This exercise uses calculated data for 10 crystals of three elements. The table gives shear modulus and maximum zone-centre phonon frequency without LO shift, obtained with PBEsol in VASP 6.6.1.

| crystal | structure | shear modulus (GPa) | max. phonon at Γ, no LO shift (cm⁻¹) |
|---|---|---|---|
| Hf3C2N | P-3m1 | 203.9 | 663 |
| Al4BSb5 | Imm2 | 33.0 | 532 |
| LiCdF3 | cubic perovskite | 16.6 | 472 |
| Mn2CoNi | P4/mmm | 87.9 | 299 |
| CoAuSb4 | P2/m | 42.7 | 268 |
| GaCuAg | P3m1 | 27.9 | 207 |
| Cd3HgSe4 | P-43m | 15.1 | 184 |
| HgCdSe2 | P3m1 | 14.1 | 181 |
| KHgAs | P6_3/mmc | 16.9 | 159 |
| KNa2Bi | Heusler | 12.1 | 147 |

The maximum zone-centre phonon frequency without LO shift ranges from 147 cm⁻¹ for KNa2Bi to 663 cm⁻¹ for Hf3C2N. So Hf3C2N has the highest value, and KNa2Bi has the lowest. Compare any two crystals in the table. In most cases, the one with the higher shear modulus also has the higher maximum zone-centre phonon frequency without LO shift. An exception to the trend: Mn2CoNi has a higher shear modulus than Al4BSb5 (87.9 GPa against 33.0 GPa), but a lower maximum zone-centre phonon frequency without LO shift (299 cm⁻¹ against 532 cm⁻¹). The mean maximum zone-centre phonon frequency without LO shift depends on the group. It is 175 cm⁻¹ for the 3 crystals that contain mercury. It is 370 cm⁻¹ for those that do not. Take LiCdF3 (shear modulus 16.6 GPa) and KHgAs (shear modulus 16.9 GPa). These values are close. The maximum zone-centre phonon frequencies without LO shift, 472 cm⁻¹ and 159 cm⁻¹, are not.